This table collects 7 crystals of space group Cmcm that contain phosphorus together with their minimum optical phonon frequency, maximum zone-centre phonon frequency without LO shift, lattice parameter b and mean nearest-neighbour distance. The values come from calculations with PBE, run in the unnamed code.

<table>
<tr><th>crystal</th><th>min. optical phonon at Γ (cm⁻¹)</th><th>max. phonon at Γ, no LO shift (cm⁻¹)</th><th>b (Å)</th><th>mean nearest-neighbour distance (Å)</th></tr>
<tr><td>Au2PbP2</td><td>20.2</td><td>497.1</td><td>11.533</td><td>2.4237</td></tr>
<tr><td>Au2GeP2</td><td>−37.8</td><td>543.1</td><td>11.335</td><td>2.3428</td></tr>
<tr><td>Au2SiP2</td><td>−92.7</td><td>550.5</td><td>11.291</td><td>2.3094</td></tr>
<tr><td>TaPO4</td><td>−179.1</td><td>1031.4</td><td>8.348</td><td>1.6409</td></tr>
<tr><td>NbPO4</td><td>−277.4</td><td>1017.0</td><td>8.315</td><td>1.6395</td></tr>
<tr><td>AsPO4</td><td>−230.5</td><td>1084.2</td><td>8.158</td><td>1.6383</td></tr>
<tr><td>VPO4</td><td>185.0</td><td>1019.1</td><td>7.893</td><td>1.6154</td></tr>
</table>

The lattice parameter b runs from 7.893 Å for VPO4 up to 11.533 Å for Au2PbP2. Sorting by mean nearest-neighbour distance and sorting by lattice parameter b give the same order of crystals, with no exception. In the series VPO4 7.893 Å, NbPO4 8.315 Å, TaPO4 8.348 Å, one element moves down its group step by step, and the lattice parameter b increases with each step. A quick word on reading this table: a negative phonon frequency here stands for an imaginary frequency. It tells us that the structure is not stable in this form.